Density, density of states near the Fermi level and Fermi velocity for crystals of space group I4/mmm

We calculated the density, density of states near the Fermi level and Fermi velocity of 16 crystals of space group I4/mmm at the optB88-vdW level with VASP. The values are listed in the table below. The mean atomic mass listed in the table is not a calculated quantity but follows directly from the chemical formula.

```
crystal  density (g/cm³)  mean atomic mass (u)  DOS within 0.2 eV of the Fermi level (states/eV per atom)  mean Fermi velocity (×10⁵ m/s)
Cr2Al              5.812                    44                                                      0.854                           2.759
AlNi2              6.898                    48                                                      0.635                           3.910
Ni                 8.925                    59                                                      1.421                           3.178
Co                 8.951                    59                                                      1.323                           3.432
NiCu2              8.957                    62                                                      0.666                           4.460
Ti2Ag              6.593                    68                                                      0.812                           3.050
NbMo2              9.537                    95                                                      0.505                           7.503
Zr2Ag              7.559                    97                                                      0.644                           4.053
AlAu2             13.792                   140                                                      0.239                          11.714
Hf2Ag             12.567                   155                                                      0.431                           4.642
Pt2Rh             17.974                   164                                                      2.023                           3.428
PdPt2             17.671                   166                                                      2.001                           3.194
AgPt2             16.927                   166                                                      1.219                           3.233
PdBi2             11.461                   175                                                      0.421                           8.425
AuPt2             19.737                   196                                                      1.339                           3.371
Au                17.985                   197                                                      0.287                          13.707
```

As a rule, though not in every case, the mean atomic mass is higher for crystals whose density is higher. A comparison of NiCu2 and Zr2Ag runs against this tendency. NiCu2 has the higher density of the two (8.957 g/cm³ against 7.559 g/cm³), while its mean atomic mass (62 u) is lower than that of Zr2Ag (97 u). Zr2Ag has heavier atoms than NiCu2 but is nonetheless less dense. The explanation lies in the volume per atom, 21.259 Å³ against 11.481 Å³, as density is obtained by dividing the mean atomic mass by this volume. Another such case involves Pt2Rh and PdBi2. Here Pt2Rh has the higher density (17.974 g/cm³ versus 11.461 g/cm³), whereas its mean atomic mass (164 u) is lower than that of PdBi2 (175 u). That PdBi2 is less dense than Pt2Rh in spite of its heavier atoms is explained by the room these atoms occupy: the volume per atom of PdBi2 is 25.326 Å³, against 15.184 Å³. With density defined as mean atomic mass over volume per atom, this is sufficient to reverse the order. The values Ti2Ag 6.593 g/cm³, Zr2Ag 7.559 g/cm³, Hf2Ag 12.567 g/cm³ show a monotonic increase in the density as the varying element descends its group. Across the table, the density is highest for AuPt2 (19.737 g/cm³) and lowest for Cr2Al (5.812 g/cm³).